Calculations with PBEsol in VASP 6.6.1 gave the maximum shift of a host atom, defect formation energy, gap between filled and empty levels and outward shift of the neighbours of 13 point defects in crystals that contain sulfur shown in the table.

| crystal | crystal structure | defect | max. shift of a host atom (Å) | defect formation energy (eV) | gap between filled and empty levels (eV) | mean outward shift of neighbours (Å) |
|---|---|---|---|---|---|---|
| MgCd2S3 | P3m1 | S vacancy (next to 1 Cd and 3 Mg), cell of 23 atoms | 0.781 | 3.53 | 1.51 | −0.21 |
| Zn3CdS4 | P3m1 | S vacancy (site 1 of 4), cell of 31 atoms | 0.653 | 3.78 | 1.40 | −0.19 |
| Li3BS3 | Pnma | S vacancy (site 2 of 2), cell of 27 atoms | 0.274 | 3.90 | 1.37 | −0.18 |
| ZnCu2GeS4 | I-42m | Ge vacancy, cell of 31 atoms | 0.191 | 3.34 | 0.00 | −0.14 |
| Pd3Pb2S2 | R-3m | Pd-on-Pb antisite (6-fold site), cell of 28 atoms | 0.103 | 1.72 | 0.00 | −0.05 |
| CdHgSeS | R3m | Hg-on-Se antisite, −3% biaxial strain in the (0001) plane, cell of 28 atoms | 0.790 | 2.36 | 0.00 | −0.04 |
| Sn4Se3S5 | Cm | S-on-Se antisite (site 2 of 2), cell of 24 atoms | 0.025 | −0.15 | 0.55 | −0.01 |
| Ge6Te3SeS2 | P1 | Ge vacancy (site 5 of 6), cell of 23 atoms | 0.459 | 0.64 | 0.00 | 0.00 |
| PdPt3S4 | Fmmm | Pd-on-Pt antisite (site 2 of 2), cell of 24 atoms | 0.013 | 0.08 | 0.11 | 0.01 |
| SnS2 | Fd-3m | Sn-on-S antisite, cell of 24 atoms | 0.512 | 0.69 | 0.00 | 0.01 |
| FeRuS4 | P2/m | Fe vacancy, +1.5% biaxial strain in the (010) plane, cell of 23 atoms | 0.101 | 3.02 | 0.00 | 0.07 |
| Zn2SeS | R3m | Se-on-S antisite, cell of 28 atoms | 0.093 | 0.27 | 1.45 | 0.09 |
| Sn2Pb3Se2S3 | R3m | Pb vacancy (site 2 of 3), cell of 29 atoms | 0.228 | 1.60 | 0.00 | 0.15 |

The largest value of defect formation energy belongs to the S vacancy in Li3BS3 (3.90 eV), the smallest to the S-on-Se antisite in Sn4Se3S5 (−0.15 eV). Outward shift of the neighbours and defect formation energy tend to move in opposite directions across the table.

One exception: outward shift of the neighbours is 0.15 Å for the Pb vacancy in Sn2Pb3Se2S3 and −0.01 Å for the S-on-Se antisite in Sn4Se3S5, while defect formation energy is 1.60 eV for the Pb vacancy in Sn2Pb3Se2S3 and −0.15 eV for the S-on-Se antisite in Sn4Se3S5, so the defect formation energy of the Pb vacancy in Sn2Pb3Se2S3 is higher despite its larger outward shift of the neighbours. Another case: the Fe vacancy in FeRuS4 has a larger outward shift of the neighbours than the Ge vacancy in Ge6Te3SeS2 (0.07 Å vs. 0.00 Å), while the defect formation energy of the Fe vacancy in FeRuS4 (3.02 eV) is higher than that of the Ge vacancy in Ge6Te3SeS2 (0.64 eV). For the 3 entries that contain cadmium, the mean defect formation energy is 3.22 eV. It is 1.51 eV for all other entries. The defect energies assume neutral defects and exchange of atoms with the pure elements.